**Mean nearest-neighbour distance and density of crystals of four elements**

Using MACE 0.3.16 with MACE-MPA-0+D3(BJ), we computed the mean nearest-neighbour distance and density of 8 crystals of four elements. The table summarizes the results.

```
crystal                mean nearest-neighbour distance (Å)  density (g/cm³)
MgZnSiO4 (I2_12_12_1)                                1.742            3.752
GaBPN (P3m1)                                         1.783            4.439
NaNbWO6 (Imma)                                       2.011            4.633
BaTi2PbO6 (Amm2)                                     2.034            6.904
BaSrMn2O6 (P-6m2)                                    2.105            5.309
Sr2LuFeO6 (Fm-3m)                                    2.105            6.421
W2TeSeS2 (P3m1)                                      2.490            8.737
In8Te2Se5S (Pm)                                      2.662            5.320
```

Crystals with a larger mean nearest-neighbour distance tend to have a higher density as well. In8Te2Se5S runs against this trend: its mean nearest-neighbour distance is larger than that of BaTi2PbO6 (2.662 Å against 2.034 Å), yet its density, at 5.320 g/cm³, is lower than the 6.904 g/cm³ of BaTi2PbO6. In this set, the mean nearest-neighbour distance is largest for In8Te2Se5S (2.662 Å) and smallest for MgZnSiO4 (1.742 Å). For NaNbWO6 and BaTi2PbO6, the mean nearest-neighbour distance barely differs (2.011 Å, 2.034 Å), while the density does (4.633 g/cm³, 6.904 g/cm³).